The mean nearest-neighbour distance and lattice parameter b in this table come from PBE calculations in GPAW 26.7.0 and cover 9 crystals of space group Pmmm that contain boron.

```
crystal  mean nearest-neighbour distance (Å)  b (Å)
InGeB4                                2.0822   4.00
ScNbB4                                2.0152   3.40
ScTaB4                                2.0128   3.39
ZrAlB4                                1.9890   3.42
NbAlB4                                1.9620   3.30
TaAlB4                                1.9619   3.32
ScVB4                                 1.9552   3.28
ScCrB4                                1.9373   3.29
VAlB4                                 1.9284   3.14
```

Sorting by lattice parameter b puts the crystals roughly, but not exactly, in order of rising mean nearest-neighbour distance. One exception is ZrAlB4: its lattice parameter b is larger than that of ScNbB4 (3.42 Å against 3.40 Å), yet its mean nearest-neighbour distance is smaller (1.9890 Å against 2.0152 Å). I do not find a consistent direction in the mean nearest-neighbour distance along VAlB4 1.9284 Å, NbAlB4 1.9620 Å, TaAlB4 1.9619 Å, even though only one element moves down its group.